Calculated transverse speed of sound, Young's modulus, mean nearest-neighbour distance and Poisson's ratio of crystals of space group F-43m

Using SevenNet at the SevenNet-0 level, we obtained the transverse speed of sound, Young's modulus, mean nearest-neighbour distance and Poisson's ratio of 7 crystals of space group F-43m, as listed below.

```
crystal       transverse speed of sound (km/s)  Young's modulus (GPa)  mean nearest-neighbour distance (Å)  Poisson's ratio
MgZnAl4O8                                 4.73                 228.97                               1.9388            0.289
KNaNbSbO6                                 4.58                 248.88                               2.1720            0.243
MgZnGa4O8                                 3.43                 169.57                               2.0044            0.324
Zr6SnPbO8F12                              3.23                 164.27                               2.2098            0.311
MgZnIn4O8                                 2.83                 129.40                               2.0991            0.335
Li4FeF7                                   2.38                  37.04                               1.8764            0.369
MgIn2N2F2                                 2.19                  65.97                               2.0910            0.360
```

With few exceptions, the transverse speed of sound is higher where the Young's modulus is higher. One departure from this trend involves KNaNbSbO6 and MgZnAl4O8: although the Young's modulus of KNaNbSbO6 is higher (248.88 GPa versus 228.97 GPa), its transverse speed of sound, 4.58 km/s, is lower than that of MgZnAl4O8, 4.73 km/s. For the 3 entries that contain fluorine, the mean transverse speed of sound is 2.60 km/s, against 3.89 km/s for the others. MgZnAl4O8 shows the highest transverse speed of sound in the set, 4.73 km/s, and MgIn2N2F2 the lowest, 2.19 km/s. The transverse speed of sound drops steadily down the group: MgZnAl4O8 4.73 km/s, MgZnGa4O8 3.43 km/s, MgZnIn4O8 2.83 km/s.

Not all of these crystals are necessarily accessible, since calculations of this kind do not address whether they can be made, and some exist only on paper.